Below are 16 crystals that contain lutetium with their formation energy and Fermi velocity, as calculated using GPAW with PBEsol.

```
crystal             formation energy (eV/atom)  mean Fermi velocity (×10⁵ m/s)
LuZnInNi (F-43m)                       -0.3566                           5.065
LaLu (WC type)                          0.0852                           2.610
LuTe (zinc blende)                     -0.6348                           5.090
LuScGaAu (F-43m)                       -0.7170                           3.882
LuTaZnPt (P4mm)                        -0.3995                           3.781
Lu2MgIn (Heusler)                      -0.2846                           3.667
LuZrHf2 (Pmm2)                          0.0272                           2.858
LuY (R-3m)                              0.0408                           3.322
LuNi2Sn (Heusler)                      -0.5394                           4.008
LuAlNiRe (F-43m)                       -0.0330                           3.962
Lu2BiAs (R-3m)                         -1.0838                           7.027
LuYPCl (R3m)                           -1.5666                           5.127
LuTlCu2 (Heusler)                      -0.1948                           7.983
LuVHg (I4mm)                            0.0262                           2.023
Lu2MgTa (Heusler)                       0.3516                           1.891
Lu2MgAl (Heusler)                      -0.2394                           4.384
```

Of all entries, Lu2MgTa has the highest formation energy at 0.3516 eV/atom, while LuYPCl has the lowest at -1.5666 eV/atom. Where formation energy is higher, Fermi velocity is usually lower. One exception: LuTlCu2 has the higher formation energy (-0.1948 eV/atom against -0.7170 eV/atom for LuScGaAu), yet its Fermi velocity (7.983 ×10⁵ m/s) is higher than that of LuScGaAu (3.882 ×10⁵ m/s).